Films with (11-20) faces that contain phosphorus: calculated band gap and ionisation energy

This memo covers 11 films with (11-20) faces that contain phosphorus. Their band gap and ionisation energy come from HSE06 calculations run in VASP 6.6.1 and are given in the table that follows. Structural relaxation was done separately, with PBE, ahead of the calculations reported here.

| crystal | crystal structure | film | band gap (eV) | ionisation energy (eV) |
|---|---|---|---|---|
| B2PN(11-20) | P3m1 | 8.7 Å | 1.7 | 5.1 |
| In4BiSbP2(11-20) | – | 9 Å, Bi at the surface | 1.4 | 4.9 |
| InBPN(11-20) | R3m | 10.2 Å | 1.0 | 5.1 |
| AlGaPN(11-20) | P3m1 | 8.9 Å | 1.4 | 5.6 |
| Zn2Si2BiAsP2(11-20) | – | 8 Å, Bi at the surface | 0.2 | 4.2 |
| AlGa2SbP2(11-20) | P3m1 | 6.1 Å | 0.9 | 5.6 |
| AlP(11-20) | wurtzite | 11.7 Å | 2.6 | 6.3 |
| AlInP2(11-20) | R3m | 8.1 Å | 2.2 | 6.0 |
| Li2Zn2AsP(11-20) | R3m | 6.2 Å | 1.4 | 4.6 |
| Ga2In2AsPN2(11-20) | – | 8 Å, P at the surface | 1.2 | 5.6 |
| Al2Ga3P5(11-20) | R3m | 7.8 Å | 2.1 | 6.0 |

Of the crystals listed, AlP(11-20) has the highest ionisation energy (6.3 eV) and Zn2Si2BiAsP2(11-20) has the lowest ionisation energy (4.2 eV). In most rows, a higher ionisation energy is paired with a larger band gap. Treat this as a tendency, not a rule.

AlGa2SbP2(11-20) and In4BiSbP2(11-20) go against this tendency. The ionisation energy of AlGa2SbP2(11-20) (5.6 eV) is higher than that of In4BiSbP2(11-20) (4.9 eV), yet its band gap (0.9 eV) is smaller than the band gap of In4BiSbP2(11-20) (1.4 eV). A second exception is InBPN(11-20), which has a higher ionisation energy than Li2Zn2AsP(11-20) (5.1 eV against 4.6 eV), yet its band gap is smaller than that of Li2Zn2AsP(11-20) (1.0 eV against 1.4 eV). Averaged over the 5 crystals that contain aluminium, the ionisation energy is 5.9 eV, compared with 4.9 eV for the remaining crystals.